Films with (11-20) faces that contain nitrogen compared by surface energy and mean nearest-neighbour distance

Values: surface energy and mean nearest-neighbour distance of 14 films with (11-20) faces that contain nitrogen, obtained from r2SCAN calculations run in the unnamed code.

```
crystal	crystal structure	film	surface energy (J/m²)	mean nearest-neighbour distance (Å)
TaN(11-20)	WC type	8.9 Å	3.49	2.15
TaNb2N3(11-20)	P-6m2	8.8 Å	3.29	2.15
Hf2CN4(11-20)	P-3m1	5.3 Å	1.51	1.70
WN(11-20)	WC type	8.5 Å	1.85	2.13
AlGaAsN(11-20)	P3m1	8.8 Å	-0.04	2.02
Y2ScGaN4(11-20)	R3m	8.2 Å	2.10	2.14
TiW2CN2(11-20)	P-6m2	4.3 Å	3.52	2.04
HfVN2(11-20)	P-6m2	8.8 Å	2.15	2.04
WN2(11-20)	P-6m2	4.3 Å	3.72	1.55
NbN(11-20)	WC type	7.3 Å	3.18	2.14
ZrHfTiN3(11-20)	P3m1	7.8 Å	2.84	2.10
Al2InN3(11-20)	P3m1	8.1 Å	1.75	1.88
Y3In2N5(11-20)	R-3m	5.2 Å	2.29	2.19
Al2In2P3N(11-20)	P3m1	3.8 Å	0.63	2.20
```

The surface energy ranges from −0.04 J/m² for AlGaAsN(11-20) to 3.72 J/m² for WN2(11-20). In this table, surface energy and mean nearest-neighbour distance show no clear relation. The 3 crystals that contain aluminium have a mean surface energy of 0.78 J/m², the others one of 2.72 J/m².